Minimum direct gap and mean nearest-neighbour distance, crystals of three elements

This table gives 14 crystals of three elements with their minimum direct gap and mean nearest-neighbour distance, calculated in VASP with MS2. The mean atomic mass is fixed by the formula and is not a result of the runs.

```
crystal                    minimum direct gap (eV)  mean nearest-neighbour distance (Å)  mean atomic mass (u)
YScO3 (P3m1)                                 4.444                               2.1775                  36.4
Ag4Br3Cl (Pm-3m)                             3.103                               2.8521                  88.3
KNbO3 (R3m)                                  3.075                               2.0964                  36.0
Tl2SnCl6 (Fm-3m)                             3.070                               2.6805                  82.2
NaNbO3 (cubic perovskite)                    2.475                               2.1583                  32.8
TiGeO3 (Amm2)                                2.422                               1.8517                  33.7
ScInN2 (Pmmn)                                2.244                               2.2555                  46.9
LaScO3 (P-6m2)                               2.192                               2.2244                  46.4
Zr2SN2 (P-3m1)                               1.881                               2.2695                  48.5
TiSnO3 (Amm2)                                1.802                               1.9447                  42.9
ZrPtSn (half-Heusler)                        1.691                               2.7453                 135.0
YGaN2 (R3m)                                  1.334                               2.0244                  46.7
ScIn3N4 (Pm-3m)                              0.881                               2.3102                  55.7
AlIn7As8 (Pmm2)                              0.244                               2.5903                  89.4
```

Of all entries, Ag4Br3Cl has the largest mean nearest-neighbour distance, 2.8521 Å, and TiGeO3 the smallest mean nearest-neighbour distance, 1.8517 Å. Mean nearest-neighbour distance tends to be larger where mean atomic mass is higher. One exception: the mean atomic mass of TiSnO3 is higher than that of NaNbO3, 42.9 u against 32.8 u, yet its mean nearest-neighbour distance, 1.9447 Å, is smaller than 2.1583 Å.